The values below are mean nearest-neighbour distance, density of states near the Fermi level and formation energy of 13 crystals of space group R3m, computed with r2SCAN as implemented in VASP. The column for mean atomic mass is derived from the formula alone.

```
crystal      mean atomic mass (u)  mean nearest-neighbour distance (Å)  DOS within 0.2 eV of the Fermi level (states/eV per atom)  formation energy (eV/atom)
Sr2ZnPt                     108.9                               2.8946                                                       0.53                       -0.65
Cd2BiCl                     117.3                               2.8213                                                       0.18                       -0.32
NiCu2Ag3Sb2                  94.1                               2.6925                                                       0.24                        0.15
SiGe5Sn2                     78.6                               2.5028                                                       0.03                        0.08
GaAuIN                      101.9                               2.4988                                                       0.29                        0.18
AlGa3SbP5                    51.3                               2.3851                                                       0.34                       -0.30
NiSe                         68.8                               2.3717                                                       0.51                       -0.34
Mg2AuN                       64.9                               2.2966                                                       0.13                       -0.71
In2PN                        68.7                               2.2754                                                       0.09                       -0.05
Si7C                         26.1                               2.1827                                                       0.04                        0.22
Nb3VWC5                      57.4                               2.1824                                                       0.45                       -0.47
HfTiC                        79.5                               2.1700                                                       0.61                       -0.77
NbSi4C5                      26.5                               1.9108                                                       0.32                       -0.16
```

Most crystals with a larger mean nearest-neighbour distance also show a higher mean atomic mass, although the pattern is not strict. AlGa3SbP5 has a larger mean nearest-neighbour distance than HfTiC (2.3851 Å against 2.1700 Å), yet its mean atomic mass is lower: 51.3 u against 79.5 u. Si7C and HfTiC have nearly the same mean nearest-neighbour distance, 2.1827 Å and 2.1700 Å, but clearly different mean atomic mass: 26.1 u against 79.5 u.